For 10 crystals of space group Imm2 that contain phosphorus, we worked out the formation energy and minimum optical phonon frequency. The method was r2SCAN, and the program was VASP. The table shows the values. The mean atomic mass follows from the formula alone. It is not a result of the calculations.

| crystal | formation energy (eV/atom) | mean atomic mass (u) | min. optical phonon at Γ (cm⁻¹) |
|---|---|---|---|
| In3AsPN | -0.143 | 77 | 50.3 |
| In3SbAsP | -0.300 | 95 | 41.2 |
| Ga5SbAs2P2 | -0.396 | 68 | 52.5 |
| GaIn2P3 | -0.405 | 65 | 71.1 |
| Al2InSbP2 | -0.450 | 59 | 69.1 |
| Ga3AsP2 | -0.496 | 58 | 92.9 |
| Al2InAsP2 | -0.590 | 51 | 86.6 |
| B3PN2 | -0.596 | 15 | 385.0 |
| Al2GaAsP2 | -0.633 | 43 | 111.0 |
| Al3AsPN | -0.725 | 33 | 114.3 |

B3PN2 has the highest minimum optical phonon frequency in the table, at 385.0 cm⁻¹. In3SbAsP has the lowest minimum optical phonon frequency, at 41.2 cm⁻¹. The mean atomic mass and the minimum optical phonon frequency tend to move in opposite directions. A crystal with a higher mean atomic mass usually has a lower minimum optical phonon frequency. Compare GaIn2P3 with Al2InSbP2. The mean atomic mass is higher for GaIn2P3 (65 u) than for Al2InSbP2 (59 u). But the minimum optical phonon frequency of GaIn2P3 (71.1 cm⁻¹) is higher than that of Al2InSbP2 (69.1 cm⁻¹). Taking only the 3 crystals that contain nitrogen, the mean minimum optical phonon frequency is 183.2 cm⁻¹. Taking all the others, it is 74.9 cm⁻¹.

These results say nothing about whether the crystals can be made. Some of them exist only on paper.